### Point defects in crystals that contain copper: computed change in volume per atom and distance to the site's neighbours

We calculate the change in volume per atom and distance to the site's neighbours of 8 point defects in crystals that contain copper with LDA, using SIESTA 5.4.2, and collect the results in the table below.

| crystal | crystal structure | defect | change in volume (%) | mean distance to neighbours (Å) |
|---|---|---|---|---|
| CaLiCu4 | Cmmm | 25% Zr, +0.5% biaxial strain in the (100) plane | −0.9 | 3.10 |
| CdCu2SnTe4 | I-42m | Mg-doped, cell of 32 atoms | 2.5 | 2.77 |
| Ga2InCuO4 | P-6m2 | 25% As | 19.8 | 2.75 |
| InCuSe2 | P3m1 | 25% Cd, +1% biaxial strain in the (0001) plane | 0.2 | 2.64 |
| CoCu5 | P-3m1 | 20% Pd | 7.0 | 2.57 |
| CuI | P3m1 | 5.56% Te | −0.4 | 2.56 |
| CrCuS2 | R3m | 14.3% Co, +3% biaxial strain in the (0001) plane | −0.9 | 2.35 |
| NbCu3S4 | P-43m | 12.5% P | 0.1 | 2.32 |

We find no clear connection between the change in volume per atom and the distance to the site's neighbours here.